The data set covers 12 point defects in crystals that contain beryllium. For each of them it gives the distance to the site's neighbours and maximum atomic spin moment, calculated with r2SCAN using VASP.

```
crystal	crystal structure	defect	mean distance to neighbours (Å)	max. spin moment of an atom (μB)
BeO	P4_2/mnm	Li-doped, cell of 32 atoms	1.832	0.19
BeCd3S4	P-43m	Sb-doped, cell of 32 atoms	2.433	0.24
BeCd3SeS3	R3m	As-doped, cell of 32 atoms	2.260	0.25
Zn2BeCd3S6	P3m1	Bi-doped, cell of 36 atoms	2.743	0.27
BeS	zinc blende	Bi-doped, cell of 54 atoms	2.391	0.31
BeTe	zinc blende	Si-doped, cell of 54 atoms	2.740	0.32
CsBe2BO3F2	R32	Cl-doped, cell of 36 atoms	1.789	0.32
BeTeO4	I-4	Au-doped, cell of 30 atoms	2.113	0.52
BeCo	CsCl type	As-doped, cell of 32 atoms	2.286	0.55
BeF2	P3_121	O-doped, cell of 27 atoms	1.607	0.75
BeAg2SnS4	I-4	V-doped, cell of 32 atoms	2.239	1.14
Be2GaCuSe4	I-42m	Co-doped, cell of 32 atoms	2.381	1.85
```

Of all entries, Co-doped Be2GaCuSe4 has the largest maximum atomic spin moment (1.85 μB) and Li-doped BeO the smallest (0.19 μB). No clear connection between maximum atomic spin moment and distance to the site's neighbours can be seen in these data.